# Calculated minimum direct gaps of crystals that contain aluminium

We calculate the minimum direct gaps of 11 crystals that contain aluminium with r2SCAN in VASP 6.6.1, and the table below gives the results. We relax the crystal structures with PBEsol before these calculations. The mean atomic mass does not come from the calculations: it follows from the formula.

| crystal | structure | minimum direct gap (eV) | mean atomic mass (u) |
|---|---|---|---|
| Al4RuOs | C2/m | 0.59 | 67 |
| LaLuAl2O6 | Fm-3m | 3.80 | 46 |
| Al4Bi2O9 | Pbam | 3.20 | 45 |
| AlGaIn2O6 | P-6m2 | 2.78 | 42 |
| ScAlInN3 | C2/m | 2.53 | 38 |
| YAlGaN3 | Imm2 | 2.05 | 38 |
| AlCuO2 | Pna2_1 | 0.88 | 31 |
| YScAl2N4 | Pmmm | 1.22 | 30 |
| Sc5AlN6 | C2/m | 1.05 | 28 |
| Sc3AlN4 | I4/mmm | 0.75 | 27 |
| Al2O3 | Ia-3 | 6.26 | 20 |

No clear tendency connects minimum direct gap and mean atomic mass in the table.